**Maximum atomic spin moments in a set of crystals of space group P31c that contain oxygen**

For 9 crystals of space group P31c that contain oxygen, the maximum atomic spin moments were obtained from r2SCAN calculations carried out with VASP, and the results are collected in the following table. Before the calculations, the structures were relaxed with PBE+U. The column for mean atomic mass follows from the formula of each crystal and does not depend on the calculations.

```
crystal     mean atomic mass (u)  max. spin moment of an atom (μB)
RbVCuO4                    37.71                              0.64
CsNiSiO4                   40.53                              2.00
KFeGeO4                    33.08                              4.04
VMn3Ag2O8                  39.96                              3.75
NiBi3O6                    78.16                              1.67
V3MnAg2O8                  39.39                              4.41
MnBi3O6                    77.79                              3.81
RbFeSnO4                   46.29                              4.01
Mn3Cu2BiO8                 44.92                              3.64
```

At the upper end of the range of maximum atomic spin moments stands V3MnAg2O8 with 4.41 μB, and at the lower end RbVCuO4 with 0.64 μB. Knowing the maximum atomic spin moment of a crystal in the table gives little indication of its mean atomic mass.

A mean maximum atomic spin moment of 3.90 μB is found for the 4 entries that contain manganese, against 2.47 μB for the rest of the table. A similar maximum atomic spin moment does not imply a similar mean atomic mass: VMn3Ag2O8 and MnBi3O6 have maximum atomic spin moments of 3.75 μB and 3.81 μB but mean atomic masses of 39.96 u and 77.79 u.